Calculated densities of crystals of two elements

I used GPAW with RPBE+D4 to calculate the densities of 8 crystals of two elements. The table collects the results. No calculation was needed for the mean atomic mass, since the formula fixes it.

```
crystal    structure  density (g/cm³)  mean atomic mass (u)
TaS2        P6_3/mmc              7.5                  81.7
MgB2          P6/mmm              2.8                  15.3
BN       zinc blende              3.6                  12.4
SbAs             R3m              6.8                  98.3
MoP          WC type              7.5                  63.5
MoTe2       P6_3/mmc              8.3                 117.0
HgSe     zinc blende              7.8                 139.8
HgS        rock salt              9.4                 116.3
```

The density of HgS, 9.4 g/cm³, is the highest in the table, and that of MgB2, 2.8 g/cm³, is the lowest. In most pairs of crystals, the one with the higher density also has the higher mean atomic mass. One deviation concerns HgS and HgSe: with 9.4 g/cm³ against 7.8 g/cm³, HgS has the higher density, yet its mean atomic mass, 116.3 u, is lower than the 139.8 u of HgSe. Although the atoms of HgSe are heavier than those of HgS, HgSe has the lower density, because its volume per atom is 29.61 Å³ compared with 20.55 Å³.